Crystals that contain phosphorus, calculated density, density of states near the Fermi level, volume per atom and formation energy

Listed are 7 crystals that contain phosphorus with their density, density of states near the Fermi level, volume per atom and formation energy, all computed at the PBE+D3(BJ) level in CP2K 2026.2.

| crystal | structure | density (g/cm³) | DOS within 0.2 eV of the Fermi level (states/eV per atom) | volume per atom (Å³) | formation energy (eV/atom) |
|---|---|---|---|---|---|
| BP | rock salt | 3.577 | 0.372 | 9.7 | 0.5314 |
| BP | WC type | 3.466 | 0.296 | 10.0 | 0.7949 |
| Li4SiSnP4 | Amm2 | 2.849 | 0.208 | 17.4 | -0.1824 |
| Zn3P2 | Pn-3m | 4.769 | 0.124 | 18.0 | 0.0336 |
| As2P5Cl3 | Cm | 3.128 | 0.245 | 21.8 | -0.1175 |
| GaSb2AsP2 | I-4m2 | 4.788 | 0.243 | 26.0 | 0.1572 |
| BPTe4 | I222 | 5.438 | 0.307 | 28.1 | 0.3308 |

- The density of states near the Fermi level ranges from 0.124 states/eV per atom for Zn3P2 to 0.372 states/eV per atom for BP (rock salt).
- The formation energy mostly follows the density of states near the Fermi level, being higher in crystals whose density of states near the Fermi level is higher.
- BP (rock salt) is an exception: its density of states near the Fermi level is higher than that of BP (WC type) (0.372 states/eV per atom against 0.296 states/eV per atom), yet its formation energy is lower (0.5314 eV/atom against 0.7949 eV/atom).
- Averaged over the 3 crystals that contain boron, the density of states near the Fermi level is 0.325 states/eV per atom. Over the others it is 0.205 states/eV per atom.